Below you'll find minimum direct gaps for 13 crystals that contain oxygen. These are calculated values (LDA, run in VASP 6.6.1). For the geometries, I used structures that had already been relaxed with PBEsol, a different method. The mean atomic mass is taken from the formula, not from any of the calculations.

| crystal | structure | mean atomic mass (u) | minimum direct gap (eV) |
|---|---|---|---|
| YAlGa2O6 | Cm | 35.1 | 3.0 |
| YAl2Cu3O6 | C2/m | 35.8 | 2.1 |
| HfTi3O8 | P2 | 37.5 | 2.7 |
| Mg2Pd3O8 | P6_3mc | 38.1 | 0.7 |
| ZrO2 | Pca2_1 | 41.1 | 3.9 |
| TaAlO4 | Pnc2 | 45.3 | 3.8 |
| WMoO6 | I4/mmm | 47.0 | 0.2 |
| Cu2O | Pn-3m | 47.7 | 0.6 |
| Zr3HfO8 | Pm | 48.3 | 4.3 |
| Sr2In2O5 | Ima2 | 53.9 | 1.0 |
| Ba2HfTiO6 | P4/mmm | 59.7 | 1.9 |
| Ta2Cd2O7 | Fd-3m | 63.5 | 2.3 |
| Hf2SnO6 | C2 | 63.5 | 3.5 |

The largest minimum direct gap here belongs to Zr3HfO8, at 4.3 eV. The smallest minimum direct gap belongs to WMoO6, at 0.2 eV. I don't see any clear relation between the mean atomic mass and the minimum direct gap in this table. With 47.7 u and 48.3 u, Cu2O and Zr3HfO8 are almost level in mean atomic mass. Their minimum direct gap is another matter: 0.6 eV against 4.3 eV.